The band gap and effective hole mass of 8 crystals of 5 elements appear in the table that follows. They come from calculations with optB88-vdW, carried out in SIESTA. It should be borne in mind that the atomic positions and cell shapes come from a prior relaxation with r2SCAN. The mean atomic mass listed here is fixed by the formula and is not part of the computed data.

| crystal | structure | band gap (eV) | hole mass (mₑ) | mean atomic mass (u) |
|---|---|---|---|---|
| CsKScAgCl6 | F-43m | 3.241 | 0.87 | 53.75 |
| CsKLaAgCl6 | F-43m | 3.502 | 0.86 | 63.15 |
| Ba4Y2ScAlSe10 | Cm | 1.640 | 0.49 | 88.27 |
| Ba4Y2ScGaSe10 | Cm | 1.189 | 0.49 | 90.64 |
| Y6Sc4GaInN12 | C2/m | 0.486 | 0.42 | 44.41 |
| Mg2CdHgSeS3 | Amm2 | 1.367 | 0.41 | 67.10 |
| CsKAgSbCl6 | F-43m | 1.328 | 0.40 | 61.43 |
| MgCdHg2SeS3 | Pm | 0.458 | 0.19 | 89.13 |

As a general tendency, where the effective hole mass is larger, the band gap is larger too. Compare Ba4Y2ScGaSe10 with Mg2CdHgSeS3. The effective hole mass of Ba4Y2ScGaSe10 is larger (0.49 mₑ against 0.41 mₑ), while its band gap is smaller (1.189 eV against 1.367 eV).

It should be borne in mind that such calculations cannot tell us whether every one of these crystals can be made. Some exist only on paper.